The maximum atomic spin moment, volume per atom and band gap on the k-point mesh of crystals of space group Cmcm

VASP 6.6.1 was used to compute the maximum atomic spin moment, volume per atom and band gap on the k-point mesh of 14 crystals of space group Cmcm with PBE+U. The table collects the results. Gaps under 0.1 eV are given as zero.

```
crystal     max. spin moment of an atom (μB)  volume per atom (Å³)  gap on the k-point mesh (eV)
GdAu3Pb6                                 7.1                 28.67                           0.0
EuZn2In2Pd                               6.7                 22.35                           0.0
Rb4YCoO5                                 3.0                 20.31                           1.2
K3MnCuO4                                 3.8                 17.93                           0.7
EuReC2                                   6.7                 16.04                           0.0
EuRuC2                                   6.7                 15.42                           0.0
MnSn2O5                                  4.6                 14.06                           0.3
MnCrO3F2                                 4.6                 13.28                           0.3
CaLaCrO4                                 2.9                 13.12                           3.0
GaCoF5                                   2.8                 12.96                           3.5
Mg2CrPO6                                 2.9                 12.58                           1.2
CrInNi2O5                                3.1                 12.45                           0.8
Al4NiO7                                  1.8                 11.51                           3.5
LiV2AgF8                                 1.9                 11.44                           1.8
```

GdAu3Pb6 has the largest volume per atom in the table, at 28.67 Å³. LiV2AgF8 has the smallest, at 11.44 Å³. The volume per atom and the maximum atomic spin moment tend to rise together. Where the volume per atom is larger, the maximum atomic spin moment is usually larger too. Not every crystal fits. Rb4YCoO5 has a larger volume per atom than MnSn2O5, 20.31 Å³ against 14.06 Å³. Yet its maximum atomic spin moment is smaller, 3.0 μB against 4.6 μB.

Whether all of these crystals can be made is a separate question. These calculations do not answer it. Some of the crystals are known only on paper.